Outward shift of the neighbours and density of states near the Fermi level across tellurium vacancies

What follows are the calculated outward shift of the neighbours and density of states near the Fermi level of 12 tellurium vacancies. The method was r2SCAN, and the program was VASP.

| crystal | crystal structure | defect | mean outward shift of neighbours (Å) | DOS within 0.4 eV of the Fermi level (states/eV per atom) |
|---|---|---|---|---|
| HfSnTe4 | Imma | Te vacancy (next to 1 Hf and 2 Sn), cell of 23 atoms | 0.3 | 0.3 |
| GaIn2Te3 | Immm | Te vacancy (site 1 of 2), cell of 29 atoms | 0.2 | 0.4 |
| ReMoTe2S2 | Imm2 | Te vacancy (next to 1 Mo and 2 Re), cell of 23 atoms | 0.1 | 0.4 |
| Ti5Te4 | I4/m | Te vacancy, cell of 26 atoms | 0.0 | 0.9 |
| RhTe2 | Pa-3 | Te vacancy, cell of 23 atoms | 0.0 | 0.6 |
| RuTe2 | Pa-3 | Te vacancy, cell of 23 atoms | 0.0 | 0.3 |
| GeSb2Te4 | R-3m | Te vacancy (next to 3 Ge and 3 Te), cell of 27 atoms | 0.0 | 0.5 |
| CdSnPbTe3 | P3m1 | Te vacancy (next to 3 Pb and 3 Sn), cell of 23 atoms | -0.1 | 0.2 |
| CdSnTeSe | R3m | Te vacancy, cell of 27 atoms | -0.2 | 0.1 |
| ScTe | P6_3/mmc | Te vacancy (site 2 of 2), cell of 31 atoms | -0.3 | 0.7 |
| GaInTe2 | R-3m | Te vacancy, cell of 27 atoms | -0.3 | 0.4 |
| In2TeSe | R-3m | Te vacancy, cell of 27 atoms | -0.4 | 0.3 |

Knowing the density of states near the Fermi level of a crystal here says little about its outward shift of the neighbours. On average, the density of states near the Fermi level is 0.2 states/eV per atom for the 3 crystals that contain tin. For the rest, it is 0.5 states/eV per atom. The density of states near the Fermi level is highest for the Te vacancy in Ti5Te4 (0.9 states/eV per atom) and lowest for the Te vacancy in CdSnTeSe (0.1 states/eV per atom).